# Table of net spin moments per atom for crystals that contain iridium

The table lists the net spin moments per atom of 9 crystals that contain iridium, calculated with r2SCAN in the unnamed code. The mean atomic mass is fixed by the formula and is not an output of the calculations.

```
crystal     structure  net moment per atom (μB)  mean atomic mass (u)
Co6PtRh4Ir         P1                     1.409                 96.04
Co3Rh2Ir           Cm                     1.378                 95.81
Ni2Pt3Ir5          Cm                     0.182                166.37
Ti2Co3Ir3        R-3m                     0.590                106.15
V3IrO8           C2/m                     0.167                 39.42
Ga3Co2Ir       P4/mmm                     0.206                 86.54
Ni2AgIr3         P3m1                     0.314                133.65
MnCoIrSi        F-43m                     1.250                 83.54
Co5Ir5Ru2        P3m1                     0.884                121.49
```

Co6PtRh4Ir has the largest net spin moment per atom in the table (1.409 μB) and V3IrO8 the smallest (0.167 μB). No consistent trend connects the net spin moment per atom with the mean atomic mass in the table. The mean net spin moment per atom is 0.953 μB over the 6 crystals that contain cobalt and 0.221 μB over the remainder.